The table holds calculated formation energy and elastic constant C33. It covers 6 crystals of space group R3 that contain germanium. The method is r2SCAN, and the program is the unnamed code.

```
crystal	formation energy (eV/atom)	C33 (GPa)
Si11Ge	0.02	223.0
Si13Ge	0.00	203.0
Co4SiGe3	-0.13	335.5
Ru4Si3Ge	-0.55	394.7
MgZnGe2O6	-2.05	293.9
Mg2SiGeO6	-2.64	340.5
```

The elastic constant C33 ranges from 203.0 GPa for Si13Ge to 394.7 GPa for Ru4Si3Ge. Crystals with a higher formation energy mostly have a lower elastic constant C33. Si11Ge and Si13Ge are one exception to this. The formation energy of Si11Ge is higher (0.02 eV/atom against 0.00 eV/atom). Its elastic constant C33 is higher (223.0 GPa against 203.0 GPa).